**Crystals that contain barium and their calculated formation energy, band gap and effective electron mass**

The table below gives the formation energy, band gap and effective electron mass of 14 crystals that contain barium, as calculated with PBE in VASP.

| crystal | structure | formation energy (eV/atom) | band gap (eV) | electron mass (mₑ) |
|---|---|---|---|---|
| BaSrCa2N2Cl2 | R3m | -1.4405 | 1.51 | 0.83 |
| Ba2ZnHgO4 | P2 | -1.7228 | 1.64 | 0.76 |
| BaNbAsO6 | P312 | -2.2914 | 2.03 | 0.68 |
| Ba3HfTi2O9 | P4/mmm | -3.2067 | 1.75 | 0.68 |
| BaCaZr2O6 | Cmcm | -3.2846 | 3.46 | 0.67 |
| BaZr2PbO6 | Amm2 | -2.8929 | 3.40 | 0.66 |
| Ba2Sr2Zr3HfO12 | P-1 | -3.3314 | 3.48 | 0.60 |
| BaSr2Ti3O9 | P-3m1 | -3.1308 | 1.76 | 0.58 |
| Ba2SrCaZr4O12 | I4/mmm | -3.2540 | 3.21 | 0.51 |
| Ba3MgZn2B3O9F3 | R3 | -2.7072 | 3.76 | 0.49 |
| BaYbPCl | R3m | -1.6644 | 1.30 | 0.48 |
| BaYbPI | R3m | -1.4606 | 1.46 | 0.48 |
| BaCaLaAsO6 | F-43m | -2.4362 | 3.50 | 0.43 |
| Ba2BiSbO6 | Fm-3m | -2.0274 | 1.63 | 0.31 |

In general, a higher formation energy is accompanied by a smaller band gap, though the relation is not strict. An exception is found in Ba3MgZn2B3O9F3 and Ba2SrCaZr4O12. The formation energy of Ba3MgZn2B3O9F3 is higher (-2.7072 eV/atom against -3.2540 eV/atom), but its band gap, at 3.76 eV, is larger than that of Ba2SrCaZr4O12, at 3.21 eV. With respect to formation energy, Ba3HfTi2O9 and Ba2SrCaZr4O12 are almost alike, at -3.2067 eV/atom and -3.2540 eV/atom. With respect to band gap, they are not: 1.75 eV against 3.21 eV.